# Crystals with the rock-salt structure: longitudinal speed of sound, Poisson's ratio and elastic constant C44

The following table gives the calculated longitudinal speed of sound, Poisson's ratio and elastic constant C44 for each of 11 crystals with the rock-salt structure. All values were obtained with AM05 in SIESTA.

| crystal | longitudinal speed of sound (km/s) | Poisson's ratio | C44 (GPa) |
|---|---|---|---|
| SnSb | 3.767 | 0.2869 | 17 |
| SnTe | 3.683 | 0.2257 | 17 |
| PbS | 3.606 | 0.2609 | 19 |
| TaGe | 4.596 | 0.3256 | 27 |
| BaO | 4.635 | 0.2685 | 38 |
| SrO | 5.900 | 0.2255 | 59 |
| CaO | 8.058 | 0.2110 | 80 |
| InN | 6.029 | 0.2464 | 118 |
| HfC | 6.327 | 0.1979 | 177 |
| TiC | 10.304 | 0.2104 | 178 |
| VC | 10.265 | 0.2155 | 198 |

The elastic constant C44 decreases steadily along CaO 80 GPa, SrO 59 GPa, BaO 38 GPa, where one element is replaced by the next one down its group. A general tendency may be observed here: the higher the elastic constant C44, the higher, as a rule, the longitudinal speed of sound. Consider, as a counterexample, PbS and SnSb. The elastic constant C44 is 19 GPa for PbS and 17 GPa for SnSb, whereas the longitudinal speed of sound is 3.606 km/s and 3.767 km/s, so the longitudinal speed of sound of PbS is lower despite its higher elastic constant C44. Although the elastic constant C44 of HfC, 177 GPa, is close to that of TiC, 178 GPa, their longitudinal speeds of sound differ clearly: 6.327 km/s against 10.304 km/s.